Effective hole mass and lattice parameter a of crystals of space group P3m1 that contain selenium

The table below gives the calculated effective hole mass and lattice parameter a of 10 crystals of space group P3m1 that contain selenium, obtained with rev-vdW-DF2 in VASP 6.6.1.

\begin{tabular}{lrr}
\hline
crystal & hole mass (mₑ) & a (Å) \\
\hline
Al2TeSe & 0.33 & 3.94 \\
W2Se3S & 0.85 & 3.27 \\
WMo3Te6Se2 & 1.70 & 3.48 \\
WMo3Te7Se & 1.58 & 3.51 \\
ZrSn2SeS5 & 0.59 & 3.70 \\
ScGeBi3Se7 & 0.32 & 4.07 \\
ZrSn3Se5S3 & 0.69 & 3.78 \\
W4Te7Se & 1.36 & 3.51 \\
W2Mo2Te3Se5 & 1.35 & 3.39 \\
HfSnSeS3 & 0.31 & 3.68 \\
\hline
\end{tabular}

At the top end, ScGeBi3Se7 reaches a lattice parameter a of 4.07 Å, and at the bottom end W2Se3S has 3.27 Å. Crystals with a larger lattice parameter a tend to have a smaller effective hole mass. The tendency does not hold for WMo3Te7Se against W2Se3S: the lattice parameter a is larger for WMo3Te7Se (3.51 Å against 3.27 Å), whereas its effective hole mass is larger (1.58 mₑ against 0.85 mₑ). Likewise, Al2TeSe has a larger lattice parameter a than HfSnSeS3 (3.94 Å and 3.68 Å respectively), although the effective hole mass of Al2TeSe, 0.33 mₑ, is larger than that of HfSnSeS3, 0.31 mₑ. Averaged over the 5 crystals that contain tungsten, the lattice parameter a is 3.43 Å. For the others it is 3.83 Å.